# The mean nearest-neighbour distance, maximum zone-centre phonon frequency without LO shift and density of crystals of space group P6_3/mmc compared

The mean nearest-neighbour distance, maximum zone-centre phonon frequency without LO shift and density of 8 crystals of space group P6_3/mmc were calculated with PET-OMAD-S in UPET 0.3.1, and the results are collected in the following table. Only the mean atomic mass does not stem from the calculations, since the formula already determines it.

| crystal | mean nearest-neighbour distance (Å) | mean atomic mass (u) | max. phonon at Γ, no LO shift (cm⁻¹) | density (g/cm³) |
|---|---|---|---|---|
| CsNa2 | 4.039 | 59.63 | 119.57 | 1.84 |
| KLiTe2 | 3.017 | 75.31 | 199.79 | 3.69 |
| AlInTe3 | 2.774 | 104.92 | 313.69 | 5.65 |
| AlInSe3 | 2.553 | 75.74 | 360.86 | 5.24 |
| AlInS3 | 2.418 | 47.60 | 450.64 | 3.87 |
| Sn2SN2 | 2.261 | 59.50 | 568.15 | 6.64 |
| AlW4C3 | 2.208 | 99.80 | 701.31 | 13.96 |
| GaC | 1.977 | 40.87 | 607.08 | 5.47 |

Broadly speaking, the crystals with a higher maximum zone-centre phonon frequency without LO shift are those with a smaller mean nearest-neighbour distance, though the link is a tendency rather than a rule. One exception is AlW4C3 compared with GaC. Its maximum zone-centre phonon frequency without LO shift of 701.31 cm⁻¹ exceeds the 607.08 cm⁻¹ of GaC, while its mean nearest-neighbour distance of 2.208 Å is larger than the 1.977 Å of GaC. The maximum zone-centre phonon frequency without LO shift is highest for AlW4C3, at 701.31 cm⁻¹, and lowest for CsNa2, at 119.57 cm⁻¹.